A computational survey of mean nearest-neighbour distances in crystals of two elements

Using EAM within LAMMPS, we calculated the mean nearest-neighbour distances of 12 crystals of two elements. The results are collected in the table. The mean atomic mass is fixed by the chemical formula and therefore does not depend on the calculations.

| crystal | structure | mean atomic mass (u) | mean nearest-neighbour distance (Å) |
|---|---|---|---|
| CuAu2 | P-3m1 | 152.5 | 2.72 |
| WMo | Pmmm | 139.9 | 2.74 |
| Ti3W4 | Fmmm | 125.6 | 2.74 |
| TiW | P3m1 | 115.9 | 2.90 |
| Cu2Pt | P-3m1 | 107.4 | 2.55 |
| NiCu5 | P2/m | 62.7 | 2.53 |
| NiCu5 | C2/m | 62.7 | 2.54 |
| NiCu2 | Immm | 61.9 | 2.52 |
| FeNi3 | P4/mmm | 58.0 | 2.50 |
| TiAl | WC type | 37.4 | 2.89 |
| Al3Cu | I4/mmm | 36.1 | 2.80 |
| Al3Ni | R-3m | 34.9 | 2.57 |

The mean nearest-neighbour distance and the mean atomic mass do not appear to be correlated in any systematic way for these crystals.